The following table gives calculated values of basal-plane phonon-limited resistivity at 300 K and Poisson's ratio for 16 crystals that contain boron. All values were obtained with PBEsol in the unnamed plane-wave code.

<table>
<tr><th>crystal</th><th>basal-plane phonon-limited resistivity at 300 K (μΩ cm)</th><th>Poisson's ratio</th></tr>
<tr><td>NbVBC (R3m)</td><td>37</td><td>0.245</td></tr>
<tr><td>TiNbB (P3m1)</td><td>28</td><td>0.302</td></tr>
<tr><td>Ti2AlB (P6_3/mmc)</td><td>25</td><td>0.234</td></tr>
<tr><td>Mo2BAs (P-6m2)</td><td>24</td><td>0.259</td></tr>
<tr><td>MoB2 (I4_1/amd)</td><td>21</td><td>0.274</td></tr>
<tr><td>LaMgBN (P4/nmm)</td><td>19</td><td>0.259</td></tr>
<tr><td>YAg2B2C (I4/mmm)</td><td>18</td><td>0.340</td></tr>
<tr><td>YB2 (P6/mmm)</td><td>12</td><td>0.145</td></tr>
<tr><td>ZrHfSiB (P4/mmm)</td><td>12</td><td>0.282</td></tr>
<tr><td>HfTiB2 (P4/mmm)</td><td>10</td><td>0.284</td></tr>
<tr><td>LuB2 (P6/mmm)</td><td>9</td><td>0.128</td></tr>
<tr><td>SrPt6B2 (P6/mmm)</td><td>9</td><td>0.382</td></tr>
<tr><td>VB2 (P6/mmm)</td><td>8</td><td>0.167</td></tr>
<tr><td>CaPt6B2 (P6/mmm)</td><td>8</td><td>0.392</td></tr>
<tr><td>TiB2 (P6/mmm)</td><td>6</td><td>0.122</td></tr>
<tr><td>HfB2 (P6/mmm)</td><td>4</td><td>0.136</td></tr>
</table>

The table offers no clear connection between the Poisson's ratio of a crystal and its basal-plane phonon-limited resistivity at 300 K. Of the crystals listed, CaPt6B2 has the highest Poisson's ratio, at 0.392, and TiB2 the lowest Poisson's ratio, at 0.122.